What follows is a table of 6 crystals of space group P3m1 that contain oxygen with their elastic constant C33, bulk modulus, volume per atom and Debye temperature. None of the values is measured. All were calculated at the PET-OMAD-S level using UPET.

| crystal | C33 (GPa) | bulk modulus (GPa) | volume per atom (Å³) | elastic Debye temperature (K) |
|---|---|---|---|---|
| Zn2CdO3 | 222.15 | 124.05 | 13.1 | 310.99 |
| MgZn2O3 | 216.71 | 133.74 | 11.8 | 434.77 |
| Zn3CdO4 | 214.56 | 129.12 | 12.8 | 326.11 |
| ZnCdO2 | 207.51 | 116.07 | 13.9 | 288.03 |
| MgZnO2 | 165.22 | 128.50 | 11.9 | 453.81 |
| YAlO3 | 44.74 | 80.70 | 11.9 | 382.41 |

As a rule, though not a strict one, the crystals with a larger volume per atom are those with a lower Debye temperature. The tendency does not always hold. For MgZnO2 the volume per atom is 11.9 Å³, for MgZn2O3 it is 11.8 Å³. The Debye temperature of MgZnO2 is 453.81 K, which is higher than the 434.77 K of MgZn2O3.